The table gives calculated values of the maximum shift of a host atom and outward shift of the neighbours for 8 point defects in crystals that contain sulfur. The calculations were done in SIESTA 5.4.2 with vdW-DF-C09.

```
crystal    crystal structure                                     defect  max. shift of a host atom (Å)  mean outward shift of neighbours (Å)
Pb4Se3S               P4/mmm         Se-on-S antisite, cell of 32 atoms                           0.07                                 0.051
TiCrS4                  Cmmm               Ti vacancy, cell of 23 atoms                           0.23                                -0.019
MoS2                P6_3/mmc               Mo vacancy, cell of 23 atoms                           0.03                                -0.021
ZrTiS4                 P-3m1               Zr vacancy, cell of 23 atoms                           0.04                                -0.038
Sb2S3                   R-3m  S vacancy (3-fold site), cell of 34 atoms                           0.14                                -0.130
Sr2Pb2SO3               Fmm2                S vacancy, cell of 31 atoms                           0.57                                -0.185
PtSnS4                  Imma        Sn-on-Pt antisite, cell of 24 atoms                           0.20                                 0.179
WMo3Se2S6                 Cm  S vacancy (site 2 of 6), cell of 23 atoms                           0.07                                -0.037
```

Looking at the maximum shift of a host atom, the two ends of the range are the S vacancy in Sr2Pb2SO3 with 0.57 Å and the Mo vacancy in MoS2 with 0.03 Å. Comparing the maximum shift of a host atom with the outward shift of the neighbours does not show a clear pattern in this table.